Crystals of space group C2: band gap, density and volume per atom

I ran PBEsol calculations in VASP 6.6.1 for 9 crystals of space group C2, and the table collects the resulting band gap, density and volume per atom.

| crystal | band gap (eV) | density (g/cm³) | volume per atom (Å³) |
|---|---|---|---|
| Ti2FeSeS2 | 0.0 | 5.530 | 14.75 |
| Ge7Pb5 | 0.0 | 8.507 | 25.12 |
| TaAlAs | 0.0 | 9.817 | 15.95 |
| TiNbSi3Ge | 0.0 | 5.689 | 14.48 |
| Al8CoCu3 | 0.0 | 4.547 | 14.16 |
| HfTiSi2Ge2 | 0.0 | 7.583 | 15.61 |
| Si2Ge3PbN8 | 1.3 | 6.089 | 11.56 |
| Sc2TaNbGe4O16 | 3.0 | 6.321 | 9.96 |
| Ta3NbGa4O16 | 3.3 | 7.619 | 10.63 |

At the top end of the volume per atom column sits Ge7Pb5 with 25.12 Å³. At the bottom end sits Sc2TaNbGe4O16 with 9.96 Å³. Crystals with a larger band gap tend to have a smaller volume per atom, though this is a tendency rather than a strict rule. Ta3NbGa4O16 goes against this. Its band gap is larger than that of Sc2TaNbGe4O16 (3.3 eV against 3.0 eV), yet its volume per atom is larger (10.63 Å³ against 9.96 Å³). Among the crystals, 3 contain niobium. Their average volume per atom is 11.69 Å³, against 16.19 Å³ for the rest of the table.